The table below holds calculated values of ionisation energy, minimum direct gap and electron affinity for 12 sheets that contain selenium. All of them come from r2SCAN+D3(BJ) runs in GPAW 26.7.0. The structures come from a prior relaxation with PBE+D3(BJ).

\begin{tabular}{lrrrr}
\hline
crystal & form & ionisation energy (eV) & minimum direct gap (eV) & electron affinity (eV) \\
\hline
Sb2Se3 & single layer & 5.6 & 1.0 & 4.74 \\
GeSnSe2S2 & 2 layers & 6.0 & 0.6 & 5.58 \\
GeSn2Se6 & single layer & 6.1 & 0.6 & 5.49 \\
GaSe & 3 layers & 5.6 & 1.7 & 3.82 \\
Bi2Te2Se & 3 layers & 5.1 & 0.5 & 4.57 \\
Bi2TeSe2 & 3 layers & 5.6 & 0.9 & 4.73 \\
GeSnSe4 & 2 layers & 6.0 & 0.6 & 5.76 \\
HgSnSe2 & single layer & 5.8 & 1.7 & 4.20 \\
InSe & single layer & 6.3 & 2.1 & 4.25 \\
BiSbTeSe2 & single layer & 5.8 & 1.4 & 4.56 \\
Bi2Se3 & 2 layers & 5.8 & 0.7 & 5.03 \\
Al2SeS & single layer & 6.3 & 3.1 & 3.91 \\
\hline
\end{tabular}

The table shows a tendency for the electron affinity to decrease as the minimum direct gap increases. Compare Bi2Se3 with Bi2Te2Se: Bi2Se3 has the larger minimum direct gap (0.7 eV versus 0.5 eV) but the larger electron affinity (5.03 eV versus 4.57 eV). The minimum direct gap ranges from 0.5 eV for Bi2Te2Se to 3.1 eV for Al2SeS. The mean minimum direct gap is 0.6 eV for the 3 crystals that contain germanium and 1.5 eV for all others.